Band gaps of crystals that contain hafnium

Here we have calculated the band gaps for 10 crystals that contain hafnium, using MGGAC as the method and VASP 6.6.1 as the program, and collected the results in a table. It is important to know that the atomic positions and cell shapes came from an earlier relaxation with r2SCAN. One column needs no calculation at all: the mean atomic mass comes straight from the formula of each crystal.

| crystal | mean atomic mass (u) | band gap (eV) |
|---|---|---|
| Hf3Pt4 (I4/mmm) | 188.0 | 0.0 |
| HfPtSi (Pnma) | 133.9 | 0.0 |
| ZrHfPd6 (P4/mmm) | 113.5 | 0.0 |
| HfPbO3 (P6_3/mmc) | 86.7 | 3.5 |
| HfSnPb2O6 (P4/mmm) | 80.8 | 3.0 |
| HfNbPb2O6 (P4/mmm) | 78.2 | 0.0 |
| ZrHfPb2O6 (P4/mmm) | 78.0 | 2.9 |
| MgHfN2 (R-3m) | 57.7 | 1.9 |
| CaHfO3 (P6_3/mmc) | 53.3 | 4.6 |
| HfSiO4 (I4_1/amd) | 45.1 | 6.1 |

There is a clear inverse trend between the band gap and the mean atomic mass. On the whole, the crystals with a larger band gap show a lower mean atomic mass. Not every pair follows the trend, however. HfPbO3 has a larger band gap than MgHfN2, with 3.5 eV compared with 1.9 eV, but its mean atomic mass of 86.7 u is higher than the 57.7 u of MgHfN2.